Calculated band gap and lattice parameter c of crystals of space group P31m

The table below lists the band gap and lattice parameter c of 13 crystals of space group P31m, calculated with LDA in Quantum ESPRESSO.

<table>
<tr><th>crystal</th><th>band gap (eV)</th><th>c (Å)</th></tr>
<tr><td>Hf3Ti2SiC6</td><td>0.0</td><td>4.48</td></tr>
<tr><td>TiWN</td><td>0.0</td><td>4.73</td></tr>
<tr><td>Hf3TiSi2C6</td><td>0.5</td><td>4.77</td></tr>
<tr><td>B6AsP2N3</td><td>0.2</td><td>4.88</td></tr>
<tr><td>AlIn3B2N6</td><td>0.9</td><td>5.23</td></tr>
<tr><td>Sc2AlIn3N6</td><td>1.6</td><td>5.37</td></tr>
<tr><td>In5BN6</td><td>0.2</td><td>5.37</td></tr>
<tr><td>Al2GaIn3N6</td><td>0.9</td><td>5.42</td></tr>
<tr><td>AlGa2In3N6</td><td>0.7</td><td>5.43</td></tr>
<tr><td>AlIn5N6</td><td>0.4</td><td>5.54</td></tr>
<tr><td>Al6AsP2N3</td><td>0.0</td><td>5.78</td></tr>
<tr><td>Ga6AsP2N3</td><td>0.0</td><td>5.85</td></tr>
<tr><td>Al5InSb6</td><td>0.8</td><td>7.15</td></tr>
</table>

Averaged over the 7 crystals that contain indium, the band gap is 0.8 eV. The remaining crystals average 0.1 eV. The lattice parameter c does not appear to follow the band gap in any consistent way here. Calculations with LDA generally give band gaps that are smaller than measured. Whether each of these crystals can be made is not something this type of calculation can establish, and some exist only on paper.